Crystals with the rock-salt structure that contain tellurium: lattice parameter a and band gap

The table lists the lattice parameter a and band gap of 6 crystals with the rock-salt structure that contain tellurium, calculated with PW91 in GPAW.

| crystal | a (Å) | band gap (eV) |
|---|---|---|
| BiTe | 6.49 | 0.00 |
| CeTe | 6.36 | 0.00 |
| LaTe | 6.48 | 0.00 |
| PbTe | 6.55 | 0.77 |
| BaTe | 7.06 | 1.60 |
| SrTe | 6.71 | 1.80 |

Crystals with a larger lattice parameter a generally have a larger band gap as well. BaTe and SrTe are one exception. BaTe has the larger lattice parameter a of the two, 7.06 Å compared with 6.71 Å, while its band gap, 1.60 eV, is smaller than that of SrTe, 1.80 eV.